Values of formation energy, mean nearest-neighbour distance and density for 14 crystals of space group I222. They were calculated in VASP with PBEsol.

| crystal | formation energy (eV/atom) | mean nearest-neighbour distance (Å) | density (g/cm³) |
|---|---|---|---|
| Zr6HfMoO16 | -3.28 | 2.0469 | 5.341 |
| Hf2Ti4SiGeO16 | -3.01 | 1.8871 | 5.452 |
| ZrHf4SnO12 | -2.95 | 1.9335 | 4.235 |
| MgZnSi2O6 | -2.59 | 1.6901 | 2.847 |
| Na4ZnCdS4 | -0.93 | 2.5313 | 2.989 |
| BaTiAg2Se4 | -0.92 | 2.5542 | 5.731 |
| KNaAlGaTe4 | -0.65 | 2.8447 | 4.712 |
| HfTa4NbSi12 | -0.60 | 2.5730 | 8.452 |
| TaNb3Se16I2 | -0.60 | 2.5175 | 5.783 |
| Cs4VGaAs4 | -0.46 | 2.8198 | 4.548 |
| GaTlS2 | -0.34 | 2.5419 | 6.153 |
| GaInTe2 | -0.22 | 2.8637 | 6.401 |
| LiInAg6S4 | -0.20 | 2.4100 | 5.498 |
| AlGaIn2Te4 | -0.15 | 2.8632 | 6.181 |

A larger mean nearest-neighbour distance mostly goes with a higher formation energy in this table. An example that breaks the trend is KNaAlGaTe4, whose mean nearest-neighbour distance of 2.8447 Å is larger than the 2.4100 Å of LiInAg6S4, but whose formation energy of -0.65 eV/atom is lower than the -0.20 eV/atom of LiInAg6S4. The highest formation energy is that of AlGaIn2Te4, at -0.15 eV/atom. The lowest formation energy is that of Zr6HfMoO16, at -3.28 eV/atom.